Computed minimum direct gaps of crystals that contain scandium

For 9 crystals that contain scandium, minimum direct gaps were calculated with optB86b-vdW in VASP. The table sums up what came out. All structures used here come from an earlier relaxation with PBE. Keep in mind that the mean atomic mass is taken from the formula rather than calculated.

| crystal | structure | minimum direct gap (eV) | mean atomic mass (u) |
|---|---|---|---|
| ScAlN2 | R-3m | 2.580 | 24.99 |
| Sc4AlN5 | R-3m | 1.312 | 27.68 |
| ScAl2InO6 | P2_1/c | 1.948 | 30.97 |
| Sc6GaN7 | R-3m | 1.154 | 31.25 |
| Sc4GaN5 | R3m | 2.379 | 31.96 |
| Sc6InN7 | R-3m | 1.174 | 34.47 |
| Sc4InN5 | R-3m | 1.412 | 36.47 |
| NaScHf2O6 | I-42m | 3.159 | 52.09 |
| ScInTeS2 | Imm2 | 1.632 | 70.30 |

The largest minimum direct gap in the table belongs to NaScHf2O6, at 3.159 eV, and the smallest to Sc6GaN7, at 1.154 eV. There is no obvious pattern connecting minimum direct gap with mean atomic mass in the table.